Calculations with PET-OMAD-S in UPET provided the entropy at 298 K, density, linear thermal expansion coefficient at 300 K and maximum zone-centre phonon frequency without LO shift of 14 crystals of two elements, which are listed in the table below.

| crystal | structure | entropy at 298 K (J/(K·mol of atoms)) | density (g/cm³) | linear thermal expansion at 300 K (×10⁻⁶/K) | max. phonon at Γ, no LO shift (cm⁻¹) |
|---|---|---|---|---|---|
| Si5C | P3m1 | 17.57 | 2.56 | 3.03 | 727.3 |
| CaGe2 | CdI2 type | 36.95 | 4.57 | 13.91 | 230.6 |
| BeTe | wurtzite | 26.42 | 5.13 | 6.25 | 511.8 |
| GaSb | R-3m | 40.09 | 5.53 | 5.94 | 238.3 |
| BeNi | CsCl type | 18.13 | 6.51 | 10.66 | 494.9 |
| NbP | I4_1md | 22.65 | 6.61 | 6.83 | 373.0 |
| CoSi | P2_13 | 20.60 | 6.86 | 8.82 | 435.2 |
| NiB | Pnma | 17.27 | 7.35 | 8.93 | 782.0 |
| Zr2Fe | I4/mcm | 36.85 | 7.35 | 7.38 | 203.0 |
| Ni3Se2 | R32 | 29.65 | 7.65 | 12.30 | 279.7 |
| HgF2 | fluorite | 35.97 | 9.35 | 23.79 | 230.2 |
| NbW | Fd-3m | 33.27 | 13.92 | 5.66 | 241.1 |
| Cu2Pt | cubic Laves | 36.68 | 14.37 | 13.93 | 393.6 |
| Au2Bi | cubic Laves | 56.01 | 16.03 | 19.26 | 187.5 |

Crystals with a higher maximum zone-centre phonon frequency without LO shift tend to have a lower entropy at 298 K. The comparison of BeTe with CoSi departs from the trend: the maximum zone-centre phonon frequency without LO shift is 511.8 cm⁻¹ for BeTe and 435.2 cm⁻¹ for CoSi, but the entropy at 298 K is 26.42 J/(K·mol of atoms) and 20.60 J/(K·mol of atoms), so BeTe has the higher value.

The highest entropy at 298 K in the table belongs to Au2Bi (56.01 J/(K·mol of atoms)), the lowest to NiB (17.27 J/(K·mol of atoms)). The 3 crystals that contain nickel have a mean entropy at 298 K of 21.68 J/(K·mol of atoms), while the others average 33.01 J/(K·mol of atoms).